We calculated the effective electron mass and band gap of 11 crystals of space group R3m with PBEsol in SIESTA 5.4.2. The table collects the results. The calculations use structures previously relaxed with PBE.

| crystal | electron mass (mₑ) | band gap (eV) |
|---|---|---|
| Ti2AlNi2P | 0.909 | 0.4 |
| Zn2Ga2CdO6 | 0.131 | 0.4 |
| Ga5As4P | 0.029 | 0.4 |
| Si13Ge | 0.261 | 0.5 |
| Ti2AlPd2P | 1.731 | 0.5 |
| Ti2AlPt2P | 0.549 | 0.7 |
| Zn2Al2CdO6 | 0.272 | 0.7 |
| AlInCdO4 | 0.198 | 0.8 |
| ZrSiC2 | 0.481 | 0.9 |
| Sc3GaInN5 | 0.520 | 1.1 |
| RbLuSO | 0.343 | 1.9 |

The data show no clear connection between the effective electron mass and the band gap. The effective electron mass does not follow one direction along Ti2AlNi2P 0.909 mₑ, Ti2AlPd2P 1.731 mₑ, Ti2AlPt2P 0.549 mₑ, in which one element moves down its group. Averaged over the 3 crystals that contain titanium, the effective electron mass is 1.063 mₑ. The remaining crystals average 0.279 mₑ.

The calculations leave open whether all of these crystals can be made, and some of them exist only on paper.